15 point defects in crystals that contain phosphorus. Columns: maximum gap near the Fermi level, maximum shift of a host atom and outward shift of the neighbours. Values calculated with LDA, run in GPAW.

| crystal | crystal structure | defect | max. gap near the Fermi level (eV) | max. shift of a host atom (Å) | mean outward shift of neighbours (Å) |
|---|---|---|---|---|---|
| Al2PN | R3m | P vacancy, cell of 27 atoms | 0.38 | 0.36 | -0.2 |
| K3P | P6_3/mmc | K vacancy (9-fold site), cell of 23 atoms | 0.34 | 0.48 | -0.3 |
| Ba2PCl | R-3m | P-on-Cl antisite, cell of 28 atoms | 0.66 | 0.07 | -0.1 |
| InP | zinc blende | P vacancy, cell of 31 atoms | 0.71 | 0.27 | -0.3 |
| ZnSiP2 | I-42d | Si-on-Zn antisite, cell of 32 atoms | 0.79 | 0.06 | 0.0 |
| Al6As5P | P3m1 | Al vacancy (site 1 of 6), cell of 35 atoms | 0.66 | 0.30 | -0.3 |
| In2AsP | P-4m2 | P vacancy, cell of 31 atoms | 0.41 | 0.31 | -0.3 |
| Ga5As4P | R3m | P-on-As antisite (site 4 of 4), cell of 30 atoms | 0.67 | 0.06 | -0.1 |
| Ga6AsP5 | P3m1 | Ga vacancy (site 6 of 6), cell of 35 atoms | 0.55 | 0.37 | -0.3 |
| Ga2AsP | Cmm2 | As-on-P antisite (site 2 of 2), cell of 32 atoms | 1.05 | 0.06 | 0.1 |
| Al3As2P | I-4m2 | P vacancy, cell of 29 atoms | 1.05 | 0.22 | -0.2 |
| GaP | zinc blende | P vacancy, cell of 31 atoms | 0.84 | 0.21 | -0.2 |
| Al4Ga2As3P3 | Pm | Ga-on-Al antisite (site 1 of 4), cell of 24 atoms | 1.19 | 0.01 | 0.0 |
| AlP | zinc blende | P-on-Al antisite, cell of 32 atoms | 0.93 | 0.02 | 0.0 |
| GaAlP2 | Cm | Al-on-Ga antisite (site 2 of 2), cell of 32 atoms | 1.39 | 0.01 | 0.0 |

Crystals with a larger outward shift of the neighbours mostly have a smaller maximum shift of a host atom. The P vacancy in Al2PN and the P vacancy in InP go against the trend. Outward shift of the neighbours: -0.2 Å and -0.3 Å. Maximum shift of a host atom: 0.36 Å and 0.27 Å, so the maximum shift of a host atom of the P vacancy in Al2PN is larger.